### Density, formation energy and mean nearest-neighbour distance of crystals that contain niobium from calculation

We calculated the density, formation energy and mean nearest-neighbour distance of 13 crystals that contain niobium with PBEsol, using VASP, and collect the results in the table below. The column for the mean atomic mass contains values derived from the chemical formulae, not from the calculations.

```json
[
  {"crystal": "Nb7Pt6 (R-3m)", "density (g/cm³)": 14.1, "mean atomic mass (u)": 140.06, "formation energy (eV/atom)": -0.50, "mean nearest-neighbour distance (Å)": 2.663},
  {"crystal": "NbAlCoIr (P4mm)", "density (g/cm³)": 11.4, "mean atomic mass (u)": 92.76, "formation energy (eV/atom)": -0.58, "mean nearest-neighbour distance (Å)": 2.540},
  {"crystal": "TaNbRuN3 (Amm2)", "density (g/cm³)": 10.9, "mean atomic mass (u)": 69.49, "formation energy (eV/atom)": -0.72, "mean nearest-neighbour distance (Å)": 2.149},
  {"crystal": "TaNb3N4 (Cm)", "density (g/cm³)": 10.0, "mean atomic mass (u)": 64.46, "formation energy (eV/atom)": -1.35, "mean nearest-neighbour distance (Å)": 2.204},
  {"crystal": "TaNbW2As8 (Cm)", "density (g/cm³)": 10.0, "mean atomic mass (u)": 103.41, "formation energy (eV/atom)": -0.34, "mean nearest-neighbour distance (Å)": 2.570},
  {"crystal": "TaNb2CrN4 (R-3m)", "density (g/cm³)": 9.9, "mean atomic mass (u)": 59.35, "formation energy (eV/atom)": -1.01, "mean nearest-neighbour distance (Å)": 2.137},
  {"crystal": "HfTiTaNbB8 (Pmmm)", "density (g/cm³)": 8.9, "mean atomic mass (u)": 48.89, "formation energy (eV/atom)": -0.93, "mean nearest-neighbour distance (Å)": 1.985},
  {"crystal": "TaNb2AsP2 (Cm)", "density (g/cm³)": 8.7, "mean atomic mass (u)": 83.94, "formation energy (eV/atom)": -0.95, "mean nearest-neighbour distance (Å)": 2.526},
  {"crystal": "Nb2VC3 (Immm)", "density (g/cm³)": 7.3, "mean atomic mass (u)": 45.46, "formation energy (eV/atom)": -0.55, "mean nearest-neighbour distance (Å)": 2.151},
  {"crystal": "NbInO4 (I-4m2)", "density (g/cm³)": 5.4, "mean atomic mass (u)": 45.29, "formation energy (eV/atom)": -2.28, "mean nearest-neighbour distance (Å)": 2.002},
  {"crystal": "BaNaTiNbO6 (F-43m)", "density (g/cm³)": 5.3, "mean atomic mass (u)": 39.71, "formation energy (eV/atom)": -2.92, "mean nearest-neighbour distance (Å)": 2.136},
  {"crystal": "TiTaNbAl9 (Cm)", "density (g/cm³)": 5.0, "mean atomic mass (u)": 47.05, "formation energy (eV/atom)": -0.39, "mean nearest-neighbour distance (Å)": 2.696},
  {"crystal": "CsScNb2O7 (P4/mmm)", "density (g/cm³)": 4.9, "mean atomic mass (u)": 43.24, "formation energy (eV/atom)": -2.69, "mean nearest-neighbour distance (Å)": 2.079}
]
```

Values of the mean nearest-neighbour distance span the interval between 1.985 Å, found for HfTiTaNbB8, and 2.696 Å, found for TiTaNbAl9. For the majority of entries, a crystal whose formation energy is higher than that of another also has a larger mean nearest-neighbour distance. Comparing HfTiTaNbB8 and TaNb3N4 shows a deviation from this behaviour, since HfTiTaNbB8 combines a higher formation energy (−0.93 eV/atom against −1.35 eV/atom) with a mean nearest-neighbour distance that is smaller (1.985 Å against 2.204 Å). Another deviation is found when TaNbRuN3 is compared with TaNb2AsP2. The higher formation energy belongs to TaNbRuN3 (−0.72 eV/atom, compared with −0.95 eV/atom for TaNb2AsP2), but the mean nearest-neighbour distance of TaNbRuN3, 2.149 Å, is smaller than that of TaNb2AsP2, 2.526 Å.